Elastic constant C33, elastic constant C44, elastic constant C13 and volume per atom across a set of crystals of space group R3m

We take 9 crystals of space group R3m and compare their elastic constant C33, elastic constant C44, elastic constant C13 and volume per atom, calculated with SevenNet-l3i5+D3(BJ) using SevenNet 0.13.0.

| crystal | C33 (GPa) | C44 (GPa) | C13 (GPa) | volume per atom (Å³) |
|---|---|---|---|---|
| BiSbTe3 | 45.37 | 24.98 | 30 | 32.46 |
| Zn4CdTe5 | 84.81 | 14.23 | 31 | 29.50 |
| BiSbSe3 | 41.77 | 23.92 | 29 | 27.01 |
| Mg2PBr | 61.47 | 5.13 | 23 | 25.98 |
| BiSbS3 | 45.94 | 27.51 | 30 | 24.00 |
| BaSrSO | 97.60 | 40.66 | 39 | 23.89 |
| MgZn3HgS5 | 117.30 | 17.66 | 48 | 21.26 |
| CeZrS2O2 | 50.49 | 4.70 | 26 | 19.16 |
| ScZn3GaO6 | 250.27 | 40.92 | 88 | 12.00 |

The highest elastic constant C33 belongs to ScZn3GaO6, at 250.27 GPa, and the lowest elastic constant C33 to BiSbSe3, at 41.77 GPa. Crystals with a higher elastic constant C33 tend to have a higher elastic constant C13 as well, though not in every case. Compare Mg2PBr and BiSbTe3. The elastic constant C33 of Mg2PBr is higher (61.47 GPa against 45.37 GPa), but its elastic constant C13 is lower (23 GPa against 30 GPa). These results do not settle whether every crystal here can be made. Some of them are only known on paper.